## Outward shift of the neighbours, defect formation energy and maximum shift of a host atom of point defects in crystals that contain gallium

Using VASP and PBE, the outward shift of the neighbours, defect formation energy and maximum shift of a host atom were calculated for 7 point defects in crystals that contain gallium. The results are tabulated below.

| crystal | crystal structure | defect | mean outward shift of neighbours (Å) | defect formation energy (eV) | max. shift of a host atom (Å) |
|---|---|---|---|---|---|
| CaGa2P2 | P6_3/mmc | Ca vacancy, cell of 29 atoms | 0.04 | 3.318 | 0.06 |
| Al2Ga3Sb5 | Cm | Sb vacancy (site 3 of 5), cell of 29 atoms | −0.13 | 2.734 | 0.69 |
| AlGa4As5 | R3m | As vacancy (site 4 of 5), cell of 29 atoms | −0.19 | 3.087 | 0.47 |
| Ga2SbAs | Pmm2 | Sb-on-As antisite (site 2 of 2), cell of 24 atoms | 0.12 | 0.427 | 0.13 |
| Ga3SbAs2 | Imm2 | As-on-Sb antisite, cell of 30 atoms | −0.13 | −0.382 | 0.14 |
| GaN | rock salt | N vacancy, cell of 31 atoms | 0.03 | 1.837 | 0.03 |
| Ga4As3P | P-43m | P vacancy, cell of 31 atoms | −0.05 | 3.327 | 0.46 |

Among the crystals listed, the Sb-on-As antisite in Ga2SbAs has the largest outward shift of the neighbours, at 0.12 Å, while the As vacancy in AlGa4As5 has the smallest, at −0.19 Å. Crystals with a larger maximum shift of a host atom tend to have a smaller outward shift of the neighbours, although the trend is not without exceptions. One departure concerns the Sb-on-As antisite in Ga2SbAs and the N vacancy in GaN. The maximum shift of a host atom is 0.13 Å for the Sb-on-As antisite in Ga2SbAs and 0.03 Å for the N vacancy in GaN, while the outward shift of the neighbours is 0.12 Å and 0.03 Å respectively, so the outward shift of the neighbours of the Sb-on-As antisite in Ga2SbAs is larger despite the larger maximum shift of a host atom. The energies listed are those of neutral defects, taking the pure elements as the source and sink of the exchanged atoms.